This brief covers 10 films that contain cobalt. For each, it gives density of states near the Fermi level, work function and surface energy. The values come from PBE calculations run in Quantum ESPRESSO.

\begin{tabular}{lrrrrr}
\hline
crystal & crystal structure & film & DOS within 0.2 eV of the Fermi level (states/eV per atom) & work function (eV) & surface energy (J/m²) \\
\hline
Co2Ru(0001) & CdI2 type & 12.5 Å & 1.5 & 4.98 & 2.324 \\
Fe3Co(110) & Fm-3m & 8.0 Å & 0.8 & 4.81 & 2.399 \\
CoCuAs4(110) & P-1 & 11.6 Å & 0.5 & 4.77 & 0.405 \\
CoRu(10-10) & P-3m1 & 6.9 Å & 1.3 & 4.74 & 2.423 \\
CoGe(110) & CsCl type & 8.3 Å & 0.8 & 4.61 & 0.632 \\
Al2CoNi(100) & P2\_1 & 13.8 Å & 0.7 & 4.55 & 1.785 \\
Al2CoNi2(010) & Imm2 & 5.3 Å & 1.2 & 4.55 & 1.982 \\
Fe2CoNi(100) & I-4m2 & 5.3 Å & 1.1 & 4.47 & 2.352 \\
Al5Co2(100) & C2/m & 12.6 Å & 0.5 & 4.31 & 1.537 \\
CoGe2(10-10) & CdI2 type & 13.1 Å & 0.6 & 4.30 & 0.534 \\
\hline
\end{tabular}

The trend is positive. A higher surface energy usually comes with a higher density of states near the Fermi level. Fe3Co(110) and Al2CoNi2(010) form an exception. Fe3Co(110) has a higher surface energy (2.399 J/m² against 1.982 J/m²). Its density of states near the Fermi level is lower all the same (0.8 states/eV per atom against 1.2 states/eV per atom). CoRu(10-10) has the highest surface energy in the table: 2.423 J/m². CoCuAs4(110) has the lowest: 0.405 J/m². Fe3Co(110) and CoRu(10-10) have nearly the same surface energy: 2.399 J/m² and 2.423 J/m². Their densities of states near the Fermi level differ clearly: 0.8 states/eV per atom and 1.3 states/eV per atom.